Listed below are 8 crystals that contain oxygen together with their elastic constant C44, minimum optical phonon frequency, volume per atom and Poisson's ratio, as calculated with PET-OMat-S in UPET.

| crystal | C44 (GPa) | min. optical phonon at Γ (cm⁻¹) | volume per atom (Å³) | Poisson's ratio |
|---|---|---|---|---|
| Al2MoO6 (P-31m) | 199 | 254 | 9.5 | 0.216 |
| ZrO2 (rutile) | 91 | 78 | 13.1 | 0.308 |
| Mn2Re2O7 (Fd-3m) | 79 | -177 | 12.1 | 0.302 |
| Sr2FeOsO6 (Fm-3m) | 76 | -101 | 12.5 | 0.274 |
| CuPtSeO (R3m) | 54 | 114 | 14.7 | 0.359 |
| ZrHfGe2O8 (P422) | 53 | 130 | 10.5 | 0.344 |
| LaTiBi2O6 (R3) | 25 | 66 | 15.2 | 0.368 |
| Ba2LaVO6 (I4/m) | 17 | 36 | 15.6 | 0.365 |

As a rule, crystals with a higher Poisson's ratio also tend to have a larger volume per atom, though the tendency is not strict. The tendency breaks down for ZrHfGe2O8 and Sr2FeOsO6: ZrHfGe2O8 has the higher Poisson's ratio of the two (0.344 against 0.274), yet its volume per atom (10.5 Å³) is smaller than that of Sr2FeOsO6 (12.5 Å³). The volume per atom is largest for Ba2LaVO6 (15.6 Å³) and smallest for Al2MoO6 (9.5 Å³). By convention, imaginary phonon frequencies are reported as negative numbers, as in the table here. Any such entry means that the structure is not stable in the given form.